The mean nearest-neighbour distance and density of 8 crystals that contain silicon were calculated with PBEsol+D3(BJ) in GPAW, and the results are collected in the following table. The mean atomic mass is not a result of the calculations but follows directly from the chemical formula.

| crystal | structure | mean atomic mass (u) | mean nearest-neighbour distance (Å) | density (g/cm³) |
|---|---|---|---|---|
| CaSi2 | I4_1/amd | 32 | 2.5248 | 2.77 |
| SiSn | P-6m2 | 73 | 2.4602 | 4.67 |
| SiO2 | fluorite | 20 | 1.9653 | 4.27 |
| SiC | P-6m2 | 20 | 1.7494 | 3.09 |
| Mg2SiO4 | spinel | 20 | 1.7817 | 3.59 |
| SiC | NiAs type | 20 | 2.0190 | 4.05 |
| KAlSi | half-Heusler | 31 | 2.8390 | 2.22 |
| Mg2SiGeP4 | I-4 | 34 | 2.3142 | 2.73 |

A higher mean atomic mass is, for most entries, accompanied by a larger mean nearest-neighbour distance. This does not apply to every pair. SiSn has a higher mean atomic mass than KAlSi (73 u and 31 u) and nevertheless a smaller mean nearest-neighbour distance (2.4602 Å and 2.8390 Å). With 2.8390 Å, KAlSi has the largest mean nearest-neighbour distance of all entries, whereas the mean nearest-neighbour distance of SiC (P-6m2), 1.7494 Å, is the smallest.